# Crystals of four elements: computed effective hole mass, mean nearest-neighbour distance and band gap

The table lists effective hole mass, mean nearest-neighbour distance and band gap for 12 crystals of four elements, calculated at the rev-vdW-DF2 level with VASP 6.6.1.

```
crystal,structure,hole mass (mₑ),mean nearest-neighbour distance (Å),band gap (eV)
GeSnBi4Te8,C2/m,0.1,3.07,0.40
YGeSb3Te7,P3m1,0.1,3.02,0.40
GeBiSbTe4,C2/m,0.1,3.01,0.34
Sc3GeSbSe7,P3m1,0.4,2.71,0.45
Mo4Te5SeS2,Pm,1.4,2.56,0.54
K2CdCl2F2,P4/mmm,1.2,2.54,3.25
Mo4TeSe4S3,P3m1,1.1,2.50,0.44
WMoSeS3,Cm,0.8,2.43,0.91
PdPtSe3S,P2_1,0.6,2.38,0.29
AgBiNF,P3m1,1.1,2.24,1.10
Sc2BiBrO4,P4/mmm,1.3,2.19,2.23
GaB3P2N2,R3m,0.4,1.72,0.73
```

The effective hole mass tends to follow the band gap: a larger band gap usually comes with a larger effective hole mass. Compare AgBiNF with Mo4Te5SeS2: the band gap is 1.10 eV against 0.54 eV, while the effective hole mass is 1.1 mₑ against 1.4 mₑ, so the effective hole mass of AgBiNF is smaller despite its larger band gap. The same deviation occurs for GaB3P2N2 and Mo4TeSe4S3. With a band gap of 0.73 eV against 0.44 eV, GaB3P2N2 has the larger band gap, while its effective hole mass (0.4 mₑ) is smaller than that of Mo4TeSe4S3 (1.1 mₑ).